For 10 bromine-doped crystals, the substitution energy, density of states near the Fermi level and distance to the site's neighbours were calculated with PBE using VASP, and the results are given in the following table.

| crystal | crystal structure | defect | substitution energy (eV) | DOS within 0.4 eV of the Fermi level (states/eV per atom) | mean distance to neighbours (Å) |
|---|---|---|---|---|---|
| InTe | rock salt | Br-doped, cell of 32 atoms | -0.419 | 0.481 | 3.22 |
| ZrTe | NiAs type | Br-doped, cell of 36 atoms | 0.851 | 0.487 | 2.92 |
| SbAsTe2Se | C2 | Br-doped, cell of 30 atoms | -0.282 | 0.483 | 3.26 |
| Hf2CS | R-3m | Br-doped, cell of 28 atoms | 2.328 | 0.326 | 2.80 |
| PdTeSe | P3m1 | Br-doped, cell of 27 atoms | 0.002 | 0.451 | 2.74 |
| NiPS | P2_13 | Br-doped, cell of 24 atoms | 1.265 | 0.501 | 2.46 |
| Cd3TeSe2 | P-3m1 | Br-doped, cell of 24 atoms | -1.291 | 0.147 | 3.08 |
| IrO2 | P4_2/mnm | Br-doped, cell of 24 atoms | 4.207 | 0.515 | 2.31 |
| CuAgAs2Te2 | Pmn2_1 | Br-doped, cell of 24 atoms | -0.044 | 0.303 | 2.84 |
| Hf2S | Cmcm | Br-doped, −0.75% biaxial strain in the (11-20) plane, cell of 24 atoms | 2.601 | 0.475 | 2.72 |

No crystal in the table exceeded Br-doped SbAsTe2Se in distance to the site's neighbours (3.26 Å), and none fell below Br-doped IrO2 (2.31 Å). On the whole, where the substitution energy was higher, the distance to the site's neighbours was smaller.

Compared with Br-doped Cd3TeSe2, Br-doped SbAsTe2Se had a higher substitution energy, -0.282 eV against -1.291 eV, and yet a larger distance to the site's neighbours, 3.26 Å against 3.08 Å, contrary to the tendency. Splitting the table gave a mean distance to the site's neighbours of 3.01 Å for the 6 crystals that contain tellurium and of 2.57 Å for the others.

All defects were treated as neutral, and their energies referred to atoms exchanged with the pure elements.